The table lists volume per atom and density for 17 crystals of space group Pm-3m, all calculated with PBE in GPAW.

| crystal | volume per atom (Å³) | density (g/cm³) |
|---|---|---|
| Mn3SnC | 11.8 | 8.30 |
| ZnCo3C | 10.5 | 8.06 |
| ScPb3Se4 | 27.9 | 7.31 |
| Fe4C | 10.8 | 7.23 |
| SnPb3SeS3 | 27.3 | 6.95 |
| AlNi3C | 10.7 | 6.65 |
| Ti3InN | 14.8 | 6.10 |
| V4N | 12.2 | 5.92 |
| Te5S3 | 26.6 | 5.73 |
| Ba3SbN | 34.2 | 5.31 |
| Y4PN3 | 16.9 | 5.28 |
| Ca3PbO | 23.2 | 4.92 |
| Na3AuO | 19.7 | 4.76 |
| Si3GeC4 | 9.0 | 4.74 |
| Li3TlSe3 | 24.9 | 4.40 |
| Ca3SnO | 22.8 | 3.71 |
| Ca3GeO | 21.4 | 3.25 |

The volume per atom does not follow the density in any clear way across these crystals. Since density is the mean atomic mass divided by the volume per atom, a mass in u and a volume in Å³ give u/Å³, and a factor of 1.6605 turns this into g/cm³. The 5 crystals that contain carbon have a mean volume per atom of 10.6 Å³, the others one of 22.7 Å³. Usually the volumes from PBE are a little larger than measured ones, and the densities a little lower.